### Record of work function and surface energy for films that contain phosphorus

Below: work function and surface energy for 8 films that contain phosphorus, as calculated with LDA in Quantum ESPRESSO 7.5.

| crystal | crystal structure | film | work function (eV) | surface energy (J/m²) |
|---|---|---|---|---|
| MnNiP(010) | Pnma | 5.2 Å | 5.0 | 2.4 |
| Os2P2NCl(010) | Pc | 11.2 Å | 5.4 | 0.6 |
| P3N5(100) | Imm2 | 6.5 Å | 6.8 | 4.0 |
| MoP(11-20) | WC type | 8.0 Å | 4.8 | 2.9 |
| Nb2AsP(100) | Imm2 | 6.7 Å | 4.8 | 2.8 |
| WP2(010) | Cmc2_1 | 16.6 Å | 5.1 | 1.9 |
| GaP(0001) | R-3m | 18.9 Å | 4.8 | 1.7 |
| NbP(110) | I4_1md | 3.5 Å | 4.5 | 2.6 |

At the top of the range for work function stood P3N5(100) with 6.8 eV, and at the bottom stood NbP(110) with 4.5 eV. In this table, knowing the surface energy of a crystal said little about its work function.